### Calculated Young's modulus, Poisson's ratio, transverse speed of sound and formation energy for crystals that contain vanadium

Using UPET 0.3.1 and PET-OMat-S, the Young's modulus, Poisson's ratio, transverse speed of sound and formation energy were calculated for 16 crystals that contain vanadium. The results are tabulated below.

```
crystal    structure  Young's modulus (GPa)  Poisson's ratio  transverse speed of sound (km/s)  formation energy (eV/atom)
TiVSi4          F222                  286.5            0.196                               5.3                       -0.52
Ti3V3C2N4       C2/m                  369.6            0.261                               5.1                       -1.18
TiTaV2C4        C2/m                  437.5            0.238                               4.7                       -0.62
ZrV4N5          R-3m                  302.4            0.311                               4.2                       -1.13
Nb4VC2N3          Cm                  340.2            0.286                               4.2                       -0.79
TaVMo2P4        Pmm2                  304.4            0.234                               4.0                       -0.76
Hf4VN5          R-3m                  345.6            0.265                               3.3                       -1.64
VAlCoCu         P4mm                  171.3            0.314                               3.1                       -0.22
NbVSi2          R-3m                  131.9            0.355                               3.0                       -0.12
ZrVZn           Imma                  147.8            0.286                               2.9                       -0.10
ScVAs2          R-3m                  113.2            0.293                               2.8                       -0.75
Zr2VC       P6_3/mmc                  120.0            0.331                               2.7                       -0.22
TiVNiGe       Pmn2_1                  126.5            0.356                               2.6                       -0.32
HfVNi4          Pmmn                  159.7            0.346                               2.4                       -0.32
V4GeSn3         P2/m                   83.8            0.332                               2.2                        0.26
V2NiPdSi2        R3m                   53.9            0.436                               1.8                       -0.04
```

In general, the Young's modulus rises with the transverse speed of sound, though not in every case. The trend does not hold for TiVSi4 and Hf4VN5. Although the transverse speed of sound of TiVSi4 is higher (5.3 km/s compared with 3.3 km/s), its Young's modulus of 286.5 GPa is lower than the 345.6 GPa of Hf4VN5. A mean Young's modulus of 339.4 GPa is found for the 4 crystals that contain nitrogen, against 178.0 GPa for all other entries. Among the crystals listed, TiTaV2C4 has the highest Young's modulus, at 437.5 GPa, while V2NiPdSi2 has the lowest, at 53.9 GPa.